The table below lists the density and mean nearest-neighbour distance of 10 crystals of three elements, calculated with PET-OMAD-S in UPET. The column for the mean atomic mass requires no calculation, as it is given by the formula of each crystal.

```
crystal  structure  density (g/cm³)  mean atomic mass (u)  mean nearest-neighbour distance (Å)
Sc2GaN3     Cmc2_1             4.48                    34                               2.0033
SiGe2C          Cm             4.44                    46                               2.0297
TiNbN2        C2/m             7.06                    42                               2.1325
Zr2SeN2   P6_3/mmc             6.43                    58                               2.2859
CsBiF4        R-3m             5.92                    70                               2.4203
Zn3Te2S     I4/mmm             6.42                    81                               2.5578
CdZnS2        R-3m             5.67                    60                               2.5691
BaPtP        P2_13             8.75                   121                               2.6108
LiAuTe        Fddd             7.21                   111                               2.6552
Cd5Te4S        R3m             5.69                   110                               2.7215
```

On the whole, crystals with a higher mean atomic mass also tend to have a larger mean nearest-neighbour distance, although the trend is not without exceptions. The tendency does not hold for BaPtP and Cd5Te4S. With a higher mean atomic mass (121 u against 110 u), BaPtP still has a smaller mean nearest-neighbour distance (2.6108 Å against 2.7215 Å). In the table, Cd5Te4S has the largest mean nearest-neighbour distance and Sc2GaN3 the smallest, with values of 2.7215 Å and 2.0033 Å respectively.